Results for crystals of space group Amm2, density, formation energy and mean nearest-neighbour distance

I calculated the density, formation energy and mean nearest-neighbour distance of 14 crystals of space group Amm2 with PBE+D3(BJ) in VASP 6.6.1. The results are in the table.

```
crystal     density (g/cm³)  formation energy (eV/atom)  mean nearest-neighbour distance (Å)
VInP2Cl2              3.505                      -0.435                               2.4063
VInAs2Cl2             4.274                      -0.425                               2.4684
Mn4TeSe3              6.420                      -0.256                               2.3848
MgSnO2                5.349                      -1.756                               2.1083
LaCeTe6               7.123                      -1.051                               3.1574
Al2B4PN5              2.171                      -0.339                               1.4843
Al2B4SbN5             3.029                      -0.123                               1.5245
B5SbP6                3.088                       0.439                               1.9038
In2W2SiP              9.840                       0.055                               2.5735
Cu3AgO8               5.555                       0.071                               1.9140
Na4Au2SeC             6.057                      -0.130                               2.4723
Na4Au2TeC             5.678                      -0.047                               2.4708
ScB5P6                2.550                       0.191                               1.8996
MgZnGe4O10            5.074                      -1.754                               1.8887
```

The formation energy does not follow the density in any clear way in this set.